# Surface energy and mean nearest-neighbour distance of films with (100) faces that contain oxygen

Here are 9 films with (100) faces that contain oxygen with their surface energy and mean nearest-neighbour distance. The values were calculated with PET-OMat-S+D3(BJ), using UPET.

```
crystal      crystal structure    film  surface energy (J/m²)  mean nearest-neighbour distance (Å)
NaNO2(100)                Imm2   8.9 Å                  0.338                                 1.55
SiGeO4(100)            P-42_1m   8.7 Å                  1.309                                 1.78
ZrO2(100)             P4_2/nmc   5.3 Å                  1.979                                 2.07
HfTiO4(100)               Pmma   3.9 Å                  0.924                                 1.91
AlGaO3(100)               C2/m  11.8 Å                  0.717                                 1.81
ZrGeO4(100)               C2/m  16.9 Å                  0.750                                 1.86
Na3VO4(100)              I-42m  10.0 Å                  0.953                                 1.93
BiVO4(100)            I4_1/amd   3.7 Å                  0.545                                 1.83
GeSnO4(100)               Cmmm   9.7 Å                  1.365                                 1.92
```

Of the crystals in the table, ZrO2(100) has the highest surface energy (1.979 J/m²) and NaNO2(100) the lowest surface energy (0.338 J/m²). There is a tendency for a higher surface energy to go with a larger mean nearest-neighbour distance. It is a tendency, not a strict rule. The tendency does not hold for SiGeO4(100) and ZrGeO4(100). Although SiGeO4(100) has a higher surface energy (1.309 J/m² against 0.750 J/m²), its mean nearest-neighbour distance (1.78 Å) is smaller than that of ZrGeO4(100) (1.86 Å).